Exercise: volume per atom, elastic constant C44 and transverse speed of sound for a set of crystals that contain bismuth

The volume per atom, elastic constant C44 and transverse speed of sound of 11 crystals that contain bismuth appear in the table that follows. They come from calculations with PBEsol, carried out in GPAW 26.7.0.

```
crystal                    volume per atom (Å³)  C44 (GPa)  transverse speed of sound (km/s)
ZnPd2Bi (Heusler)                          17.2       9.41                             0.944
BaPbBi2 (P4/mmm)                           32.5      26.69                             1.394
CsBi (P4/mmm)                              38.0      21.01                             1.639
InNiBi (half-Heusler)                      21.2      22.29                             1.717
LiBiTe2 (R-3m)                             28.5      22.11                             1.741
YPtBi (half-Heusler)                       24.4      46.28                             2.031
Al3Bi2As (P3m1)                            28.8      23.00                             2.146
YNiBi (half-Heusler)                       21.7      47.20                             2.480
ScNiBi (half-Heusler)                      19.5      57.64                             2.625
CsBiO3 (cubic perovskite)                  16.2      60.75                             2.906
B3BiSbAs (P3m1)                            17.1      76.65                             3.473
```

Crystals with a higher elastic constant C44 tend, on the whole, to have a higher transverse speed of sound as well. Compare BaPbBi2 with LiBiTe2: BaPbBi2 has the higher elastic constant C44, 26.69 GPa as against 22.11 GPa, and yet its transverse speed of sound (1.394 km/s) is lower than that of LiBiTe2 (1.741 km/s). No crystal in the table exceeds the elastic constant C44 of B3BiSbAs, which is 76.65 GPa, and none falls below that of ZnPd2Bi, which is 9.41 GPa.